# Films that contain cadmium compared by minimum direct gap, mean nearest-neighbour distance, surface energy and ionisation energy

This table gives calculated minimum direct gap, mean nearest-neighbour distance, surface energy and ionisation energy of 11 films that contain cadmium. The calculations were done with PBE in Quantum ESPRESSO 7.5.

```
crystal          crystal structure    film  minimum direct gap (eV)  mean nearest-neighbour distance (Å)  surface energy (J/m²)  ionisation energy (eV)
MgCd4Te5(100)                 Imm2   7.0 Å                      1.6                               2.8079                   0.24                   5.369
Cd4Te3Se(11-20)                R3m   6.9 Å                      1.4                               2.7541                   0.22                   5.366
Cd2HgTe2Se(100)              I-4m2   9.2 Å                      0.9                               2.7364                   0.17                   5.211
Y4CdAs4S(11-20)                R3m   4.5 Å                      0.9                               2.7310                   0.17                   4.873
CdSe(110)              zinc blende  11.0 Å                      1.2                               2.6428                   0.27                   5.670
HgCdSe2(11-20)                P3m1   6.6 Å                      1.3                               2.6348                   0.19                   5.715
Cd3Se2S(100)                 I-4m2   8.6 Å                      1.4                               2.5742                   0.29                   5.789
CdS(110)               zinc blende  10.5 Å                      1.5                               2.5224                   0.35                   5.967
Zn2CdS3(100)                 I-4m2   5.9 Å                      2.0                               2.3541                   0.42                   5.872
CdZnS2(11-20)                  R3m   4.0 Å                      2.4                               2.3263                   0.26                   6.087
Zn3CdO4(11-20)                P3m1   8.4 Å                      1.0                               1.9755                   0.69                   5.861
```

- The ionisation energy ranges from 4.873 eV for Y4CdAs4S(11-20) to 6.087 eV for CdZnS2(11-20).
- A larger mean nearest-neighbour distance tends to come with a lower ionisation energy.
- The trend does not always hold. MgCd4Te5(100) has a larger mean nearest-neighbour distance than Y4CdAs4S(11-20) (2.8079 Å against 2.7310 Å), yet its ionisation energy is higher: 5.369 eV compared with 4.873 eV.
- CdS(110) and Zn3CdO4(11-20) also run against the trend. The mean nearest-neighbour distance of CdS(110) is larger (2.5224 Å against 1.9755 Å), but the ionisation energy of CdS(110), 5.967 eV, is higher than the 5.861 eV found for Zn3CdO4(11-20).
- A mean ionisation energy of 5.940 eV holds for the 3 crystals that contain zinc. The rest average 5.495 eV.